### Crystals that contain gold: calculated maximum zone-centre phonon frequency without LO shift, Fermi velocity, minimum optical phonon frequency and formation energy

The table contains 7 crystals that contain gold. For each crystal it shows the maximum zone-centre phonon frequency without LO shift, Fermi velocity, minimum optical phonon frequency and formation energy, calculated with PBEsol in VASP.

```
crystal	structure	max. phonon at Γ, no LO shift (cm⁻¹)	mean Fermi velocity (×10⁵ m/s)	min. optical phonon at Γ (cm⁻¹)	formation energy (eV/atom)
Zn2CuAu	Heusler	172	13.732	105	-0.1533
LiAu2	P6/mmm	210	11.717	-35	-0.2980
AlGaAu	P4mm	346	9.196	55	-0.1889
GaAu3	Cu3Au type	141	9.055	43	-0.0611
Zn2NiAu	Heusler	189	8.284	115	-0.1956
VAu3	Cu3Au type	175	2.882	82	0.0971
CoAu3	Cu3Au type	170	2.032	84	0.2467
```

Of all crystals in the table, CoAu3 has the highest formation energy and LiAu2 the lowest. The formation energy and the maximum zone-centre phonon frequency without LO shift tend to move in opposite directions: a higher formation energy usually goes with a lower maximum zone-centre phonon frequency without LO shift. Compare AlGaAu and LiAu2. AlGaAu has the higher formation energy, -0.1889 eV/atom against -0.2980 eV/atom. Its maximum zone-centre phonon frequency without LO shift, however, is higher: 346 cm⁻¹ against 210 cm⁻¹.

Negative values in the phonon table are the usual way of writing imaginary frequencies. Their presence means the structure, as given, is not a stable one.